Calculated work function and surface energy of films with (100) faces

This table collects our PBEsol results for the work function and surface energy of 8 films with (100) faces. We run all calculations in GPAW with local orbitals.

```
crystal        crystal structure    film  work function (eV)  surface energy (J/m²)
FeCo(100)                   Cmmm   6.9 Å                 3.5                   3.60
CaMnSn(100)               P4/nmm  11.1 Å                 3.5                   1.02
Li2Sn5(100)               P4/mbm  15.3 Å                 3.7                   0.61
CoB(100)                    Pnma   5.1 Å                 4.0                   3.90
SnSb(100)                   Pmna   9.0 Å                 4.1                   0.45
CoIrGe2(100)                P2_1  14.2 Å                 4.7                   1.91
Co2W2SeC(100)             Pmn2_1   7.6 Å                 4.8                   1.78
RuP2(100)                   Pnnm   5.1 Å                 5.0                   2.73
```

We find no clear link between surface energy and work function here. Among the crystals that contain tin, 3 in all, the mean surface energy is 0.69 J/m². For the rest it is 2.78 J/m².